## Results for films with (010) faces that contain aluminium: density of states near the Fermi level and mean nearest-neighbour distance

Listed below are the density of states near the Fermi level and mean nearest-neighbour distance of 13 films with (010) faces that contain aluminium, each computed at the PBE level with VASP 6.6.1.

```json
[
  {"crystal": "TaAl(010)", "crystal structure": "Cmmm", "film": "19.0 Å", "DOS within 0.2 eV of the Fermi level (states/eV per atom)": 0.545, "mean nearest-neighbour distance (Å)": 2.8045},
  {"crystal": "TiAl2(010)", "crystal structure": "Cmmm", "film": "12.2 Å", "DOS within 0.2 eV of the Fermi level (states/eV per atom)": 0.485, "mean nearest-neighbour distance (Å)": 2.7290},
  {"crystal": "TaAlW2(010)", "crystal structure": "–", "film": "9 Å, Al at the surface", "DOS within 0.2 eV of the Fermi level (states/eV per atom)": 0.821, "mean nearest-neighbour distance (Å)": 2.6928},
  {"crystal": "TiNbAl6(010)", "crystal structure": "C2/m", "film": "3.8 Å", "DOS within 0.2 eV of the Fermi level (states/eV per atom)": 0.928, "mean nearest-neighbour distance (Å)": 2.6652},
  {"crystal": "Al2CuAg2(010)", "crystal structure": "Immm", "film": "5.9 Å", "DOS within 0.2 eV of the Fermi level (states/eV per atom)": 0.460, "mean nearest-neighbour distance (Å)": 2.6523},
  {"crystal": "TiAl6W(010)", "crystal structure": "C2/m", "film": "3.8 Å", "DOS within 0.2 eV of the Fermi level (states/eV per atom)": 1.103, "mean nearest-neighbour distance (Å)": 2.6346},
  {"crystal": "TiAlRe2(010)", "crystal structure": "–", "film": "9 Å, Al at the surface", "DOS within 0.2 eV of the Fermi level (states/eV per atom)": 0.734, "mean nearest-neighbour distance (Å)": 2.6225},
  {"crystal": "Al2CoCu(010)", "crystal structure": "Pmc2_1", "film": "15.3 Å", "DOS within 0.2 eV of the Fermi level (states/eV per atom)": 0.499, "mean nearest-neighbour distance (Å)": 2.4558},
  {"crystal": "AlCo(010)", "crystal structure": "C2/m", "film": "5.8 Å", "DOS within 0.2 eV of the Fermi level (states/eV per atom)": 1.002, "mean nearest-neighbour distance (Å)": 2.4508},
  {"crystal": "Al2CoNi2(010)", "crystal structure": "Imm2", "film": "3.5 Å", "DOS within 0.2 eV of the Fermi level (states/eV per atom)": 1.159, "mean nearest-neighbour distance (Å)": 2.3902},
  {"crystal": "Al2Ni(010)", "crystal structure": "P2_1/m", "film": "5.6 Å", "DOS within 0.2 eV of the Fermi level (states/eV per atom)": 0.594, "mean nearest-neighbour distance (Å)": 2.3759},
  {"crystal": "BeAlInNi3(010)", "crystal structure": "–", "film": "12 Å, In at the surface", "DOS within 0.2 eV of the Fermi level (states/eV per atom)": 0.550, "mean nearest-neighbour distance (Å)": 2.3663},
  {"crystal": "BeAl2Ni3(010)", "crystal structure": "Cmmm", "film": "18.0 Å", "DOS within 0.2 eV of the Fermi level (states/eV per atom)": 0.482, "mean nearest-neighbour distance (Å)": 2.3561}
]
```

The highest density of states near the Fermi level in the set belonged to Al2CoNi2(010), at 1.159 states/eV per atom, while Al2CuAg2(010) had the lowest density of states near the Fermi level, at 0.460 states/eV per atom. In this set of crystals, the mean nearest-neighbour distance varied without any apparent dependence on the density of states near the Fermi level.